Table of distance to the site's neighbours, density of states near the Fermi level and change in volume per atom for point defects in crystals that contain tin

Listed here are distance to the site's neighbours, density of states near the Fermi level and change in volume per atom for 6 point defects in crystals that contain tin. They were obtained from calculations with the unnamed plane-wave code at the r2SCAN+rVV10 level.

```
crystal  crystal structure                      defect  mean distance to neighbours (Å)  DOS within 0.4 eV of the Fermi level (states/eV per atom)  change in volume (%)
La5Sn3O             I4/mcm  Cl-doped, cell of 36 atoms                           2.7400                                                        0.8                  0.95
CoSn2               I4/mcm                      25% Sb                           3.1322                                                        0.5                  0.79
MnCo2Sn            Heusler  Pb-doped, cell of 32 atoms                           2.6051                                                        0.5                  0.76
Nb4Sn3              I4/mmm  Ga-doped, cell of 35 atoms                           3.1334                                                        0.5                 -0.84
AuSn             NiAs type  Re-doped, cell of 32 atoms                           2.7583                                                        0.4                 -1.24
SiSnTe              P4/nmm   P-doped, cell of 24 atoms                           2.7125                                                        0.4                 -2.13
```

Sorting the crystals by distance to the site's neighbours gives no systematic ordering of the density of states near the Fermi level. The distance to the site's neighbours of Cl-doped La5Sn3O (2.7400 Å) is close to that of Re-doped AuSn (2.7583 Å), while their densities of states near the Fermi level differ markedly: 0.8 states/eV per atom against 0.4 states/eV per atom. Ga-doped Nb4Sn3 has the largest distance to the site's neighbours in this set (3.1334 Å). The smallest value is that of Pb-doped MnCo2Sn (2.6051 Å).